The following table gives the distance to the site's neighbours and change in volume per atom of 18 point defects in crystals that contain phosphorus, as calculated in UPET with PET-OMAD-S.

\begin{tabular}{lrrrr}
\hline
crystal & crystal structure & defect & mean distance to neighbours (Å) & change in volume (\%) \\
\hline
Al5B2P7 & Imm2 & In-doped, cell of 28 atoms & 2.4953 & 1.44 \\
Ga7SbAs3P3 & Imm2 & Sn-doped, cell of 28 atoms & 2.5698 & 1.80 \\
Al2GaAs2P & Cm & 16.7\% Te & 2.6647 & 1.93 \\
TaNbP2 & Cm & 25\% Mo & 2.4830 & -1.27 \\
Al3InAs3P & Pm & Ga-doped, cell of 32 atoms & 2.4407 & -0.03 \\
AlGaAsP & Pmm2 & 25\% Se & 2.5377 & 1.86 \\
BP & Imm2 & Ge-doped, −1.2\% biaxial strain in the (110) plane, cell of 32 atoms & 2.0316 & 0.42 \\
Sc2PBr3 & P4/mmm & Te-doped, cell of 24 atoms & 2.8977 & 3.13 \\
GaP & zinc blende & 25\% Se & 2.5254 & 5.77 \\
GaIn2P3 & Imm2 & Ge-doped, cell of 30 atoms & 2.3618 & 0.12 \\
GaInSbP & P3m1 & 25\% Si & 2.4687 & -0.53 \\
Ga2SbP & R3m & 25\% Cd & 2.7188 & 2.32 \\
BeSiP2 & R3m & 14.3\% B & 2.0204 & -3.11 \\
Al2PN & R3m & Ge-doped, cell of 28 atoms & 2.3779 & 0.19 \\
Ga2AsP & Cm & 16.7\% Sn & 2.5615 & 4.73 \\
WP & WC type & O-doped, cell of 36 atoms & 2.4618 & -0.92 \\
Zn3P2 & P4\_2/nmc & Cd-doped, cell of 40 atoms & 2.5833 & 1.21 \\
Ca3As2P & P-62m & La-doped, cell of 36 atoms & 2.9827 & 0.67 \\
\hline
\end{tabular}

In most cases, a larger distance to the site's neighbours goes together with a larger change in volume per atom. Comparing La-doped Ca3As2P with GaP with 25% Se shows an exception. The distance to the site's neighbours of La-doped Ca3As2P is larger (2.9827 Å against 2.5254 Å), while its change in volume per atom is smaller (0.67 % against 5.77 %).

In the comparison of TaNbP2 with 25% Mo with Ge-doped BP, the tendency is broken as well. The distance to the site's neighbours is 2.4830 Å for TaNbP2 with 25% Mo and 2.0316 Å for Ge-doped BP, so TaNbP2 with 25% Mo has the larger distance to the site's neighbours. The change in volume per atom of TaNbP2 with 25% Mo is still smaller, with −1.27 % against 0.42 %. Although AlGaAsP with 25% Se and GaP with 25% Se share almost the same distance to the site's neighbours (2.5377 Å against 2.5254 Å), the change in volume per atom of AlGaAsP with 25% Se is 1.86 % and that of GaP with 25% Se is 5.77 %. The distance to the site's neighbours ranges from 2.0204 Å for BeSiP2 with 14.3% B to 2.9827 Å for La-doped Ca3As2P.